Values of band gaps for 6 crystals that contain potassium follow. They were calculated with GLLB-SC in GPAW. Structures were relaxed beforehand with PBEsol. Unlike the other columns, the mean atomic mass is taken from the formula.

| crystal | band gap (eV) | mean atomic mass (u) |
|---|---|---|
| K2BaGeO4 (I-4) | 6.635 | 44.02 |
| K2O (antifluorite) | 5.862 | 31.40 |
| KCuO2 (Cmcm) | 2.138 | 33.66 |
| KInTe2 (I4/mcm) | 1.832 | 102.28 |
| KCu3S2 (C2/m) | 1.698 | 48.98 |
| KTe (P-62m) | 0.902 | 83.35 |

K2BaGeO4 has the largest band gap (6.635 eV), KTe the smallest band gap (0.902 eV). On the whole, the band gap is smaller where the mean atomic mass is higher.

K2BaGeO4 is an exception: its mean atomic mass is higher than that of K2O (44.02 u against 31.40 u), yet its band gap is larger (6.635 eV against 5.862 eV). Averaged over the 3 crystals that contain oxygen, the band gap is 4.878 eV. Over the others it is 1.477 eV.